# Crystals of space group Aem2 that contain selenium: calculated lattice parameter b, formation energy and lattice parameter a

This memo covers 9 crystals of space group Aem2 that contain selenium. For each one the table gives the lattice parameter b, formation energy and lattice parameter a, calculated with PET-OMAD-S in UPET.

```
crystal        b (Å)  formation energy (eV/atom)  a (Å)
ZnAl2Se4      7.7935                     -0.7800  7.799
Hg2GeSe4      7.9563                     -0.1890  7.979
Ga2CuAgSe4    7.9994                     -0.3912  8.049
CdCu2SnSe4    8.2240                     -0.2813  8.210
Li2HgSiSe4    8.3778                     -0.7097  8.302
ZnAu2SnSe4    8.4359                     -0.1604  8.302
ZnCd2HgSe2S2  8.1980                     -0.5180  8.303
CdCu2SnTeSe3  8.3408                     -0.2856  8.342
Mg4Te2SeS     8.6537                     -1.0561  8.660
```

The data show a positive link between lattice parameter b and lattice parameter a, although some crystals may not follow it. Not every crystal fits. Compared with CdCu2SnTeSe3, ZnAu2SnSe4 has a larger lattice parameter b (8.4359 Å versus 8.3408 Å) but a smaller lattice parameter a (8.302 Å versus 8.342 Å). No crystal in the table exceeds Mg4Te2SeS in lattice parameter a (8.660 Å), and none falls below ZnAl2Se4 (7.799 Å).